### Computed formation energy, degree of spin polarisation near the Fermi level and maximum atomic spin moment of crystals of three elements

The table below lists formation energy, degree of spin polarisation near the Fermi level and maximum atomic spin moment for 13 crystals of three elements, all calculated with PBEsol in Quantum ESPRESSO 7.5.

```
crystal            formation energy (eV/atom)  degree of spin polarisation (%)  max. spin moment of an atom (μB)
MnFe6Pt (P4/mmm)                       0.0211                            14.06                              2.61
Mn2AlCu (Pmmm)                         0.0098                            35.89                              2.63
Fe4Ni3Pt (P4/mmm)                     -0.1027                            40.52                              2.68
FeCoPt2 (I-4m2)                       -0.1250                            54.27                              2.95
VFeB8 (P2/m)                          -0.3117                            19.26                              0.14
TlCo2S2 (I4/mmm)                      -0.4016                            26.33                              0.75
CrCoBr4 (Cmmm)                        -0.5580                            99.98                              3.11
NiAuO2 (P6_3/mmc)                     -0.6026                            53.43                              0.56
TiSiN (Pmn2_1)                        -0.6463                            15.13                              0.33
FeNiO2 (P4/mmm)                       -0.7180                            57.35                              3.54
TaVN2 (P4/mmm)                        -1.1484                            18.28                              0.51
NbRuO4 (Cmmm)                         -1.8920                            12.72                              0.12
ScMnO3 (P6_3/mmc)                     -2.6576                            26.89                              2.97
```

Sorting by degree of spin polarisation near the Fermi level mostly sorts by maximum atomic spin moment as well: crystals with a higher degree of spin polarisation near the Fermi level generally show a larger maximum atomic spin moment. VFeB8 goes against this: its degree of spin polarisation near the Fermi level is higher than that of MnFe6Pt (19.26 % against 14.06 %), yet its maximum atomic spin moment is smaller (0.14 μB against 2.61 μB). The highest degree of spin polarisation near the Fermi level in the table belongs to CrCoBr4, at 99.98 %, and the lowest to NbRuO4, at 12.72 %.